## Results for crystals that contain vanadium: density of states at the Fermi level and maximum atomic spin moment

The table below lists the density of states at the Fermi level and maximum atomic spin moment of 7 crystals that contain vanadium, as calculated with PBE in VASP. Structural relaxation was carried out in advance with PBEsol, not with the method used for the values reported here. The mean atomic mass listed in the table is obtained from the formula and not from the calculations.

| crystal | DOS at the Fermi level (states/eV per atom) | mean atomic mass (u) | max. spin moment of an atom (μB) |
|---|---|---|---|
| Rb2VAsP (Immm) | 0.4 | 66 | 1.768 |
| TiV3O6 (R3) | 0.6 | 30 | 1.563 |
| VPb2SbO6 (P4/mmm) | 0.3 | 68 | 1.476 |
| VPb2AsO6 (P4/mmm) | 0.2 | 64 | 1.080 |
| VPb2BiO6 (P4/mmm) | 0.1 | 77 | 0.946 |
| Ba2VSbO6 (Pm) | 0.2 | 54 | 0.572 |
| Ba2VBiO6 (Pm) | 0.2 | 63 | 0.460 |

The highest density of states at the Fermi level in the table belongs to TiV3O6 (0.6 states/eV per atom). The lowest belongs to VPb2BiO6 (0.1 states/eV per atom). The data indicate that maximum atomic spin moment and density of states at the Fermi level tend to increase together. A larger maximum atomic spin moment is mostly accompanied by a higher density of states at the Fermi level. The tendency is not followed by VPb2BiO6 and Ba2VBiO6. Here VPb2BiO6 has the larger maximum atomic spin moment, 0.946 μB compared with 0.460 μB, while its density of states at the Fermi level of 0.1 states/eV per atom is lower than the value of 0.2 states/eV per atom for Ba2VBiO6.